The table below lists the band gap and mean nearest-neighbour distance of 7 sheets that contain selenium, all calculated with PBEsol+D3 in GPAW.

| crystal | form | band gap (eV) | mean nearest-neighbour distance (Å) |
|---|---|---|---|
| GaTlTeSe | 3 layers | 0.000 | 2.634 |
| SnSeS | 3 layers | 0.671 | 2.621 |
| Ga2TeSe | single layer | 1.288 | 2.491 |
| GaInSeS | turned 180°, Se over S | 1.272 | 2.488 |
| Al2SeS | single layer | 1.993 | 2.376 |
| BiSbTe2Se | parallel, Te over Te | 0.473 | 2.984 |
| SnSe2 | 3 layers | 0.574 | 2.706 |

The mean nearest-neighbour distance spans from 2.376 Å for Al2SeS up to 2.984 Å for BiSbTe2Se. As a rough rule in this table, the mean nearest-neighbour distance is smaller for crystals whose band gap is larger, although not every pair follows it. This does not hold for Ga2TeSe and GaInSeS: the band gap of Ga2TeSe is larger (1.288 eV compared with 1.272 eV), but its mean nearest-neighbour distance is larger, 2.491 Å against 2.488 Å.